The density, volume per atom and formation energy reported here for 17 crystals that contain arsenic are calculated values. They were obtained with MACE, using MACE-MPA-0.

\begin{tabular}{lrrr}
\hline
crystal & density (g/cm³) & volume per atom (Å³) & formation energy (eV/atom) \\
\hline
Al5BAs6 (P3m1) & 3.731 & 22.079 & -0.284 \\
Nb4As2O (P-6m2) & 7.764 & 16.422 & -0.568 \\
CoAs (NiAs type) & 8.016 & 13.865 & -0.258 \\
GaIn5As3N3 (P3m1) & 7.182 & 17.544 & 0.279 \\
Hg2AsCl (P3m1) & 6.691 & 31.739 & -0.196 \\
GaAgAsCl (I2\_12\_12\_1) & 4.386 & 27.254 & -0.331 \\
AlGa7As6N2 (R3m) & 5.052 & 20.390 & -0.234 \\
Bi4AsBrO4 (C2/m) & 8.754 & 20.008 & -1.011 \\
Al2Ga2InAs5 (Cm) & 4.606 & 24.620 & -0.373 \\
BaFe2AsP (I4mm) & 6.281 & 18.766 & -0.671 \\
TaAsO4 (Pnna) & 6.362 & 13.915 & -2.300 \\
AsS (rock salt) & 4.636 & 19.158 & 0.219 \\
AlGa7As5N3 (Cm) & 5.166 & 18.716 & -0.236 \\
Al2GaAs3 (I-4m2) & 4.104 & 23.495 & -0.444 \\
Ga3Sb3As4P2 (Cm) & 5.225 & 24.790 & -0.073 \\
Ta4AsBr (P4mm) & 11.050 & 22.006 & -0.238 \\
InBAsP (R3m) & 4.769 & 20.153 & 0.132 \\
\hline
\end{tabular}

A systematic dependence of the volume per atom on the formation energy cannot be identified from these data.